## The layer spacing, mean nearest-neighbour distance and energy above the bulk of sheets that contain nitrogen

The table below lists the layer spacing, mean nearest-neighbour distance and energy above the bulk of 13 sheets that contain nitrogen. All values were calculated with PBE+D3(BJ) using VASP 6.6.1.

```
crystal           form  layer spacing (Å)  mean nearest-neighbour distance (Å)  energy above the bulk (J/m²)
Zn2NCl        3 layers             6.4731                               2.0547                           0.4
ZrTiI2N2      2 layers             9.1458                               2.3376                           0.3
ScNbBr2N2     2 layers             8.5675                               2.2591                           0.3
ZrSnN2Cl2     2 layers             9.4606                               2.3160                           0.3
HfIN          2 layers            10.3988                               2.4426                           0.4
NbBrN         2 layers             5.5197                               2.2785                           0.5
MgSe3N        2 layers             6.3811                               2.0479                           0.5
SiPbN2        2 layers             7.2336                               1.8909                           0.6
InPN2         3 layers             7.1961                               1.8096                           0.4
NbWN2Cl2      2 layers             5.5875                               2.1844                           0.6
ZrHf2TiBr4N4  2 layers             8.5774                               2.2721                           0.3
ZrTi3N4Cl4    2 layers             7.8554                               2.1637                           0.3
TiIN          2 layers             8.8916                               2.2729                           0.3
```

The layer spacing and the energy above the bulk are broadly related in the opposite sense, a larger layer spacing usually going with a lower energy above the bulk. Comparison of HfIN with ScNbBr2N2 shows a departure from this pattern. The layer spacing of HfIN is larger (10.3988 Å compared with 8.5675 Å), whereas its energy above the bulk is higher (0.4 J/m² compared with 0.3 J/m²).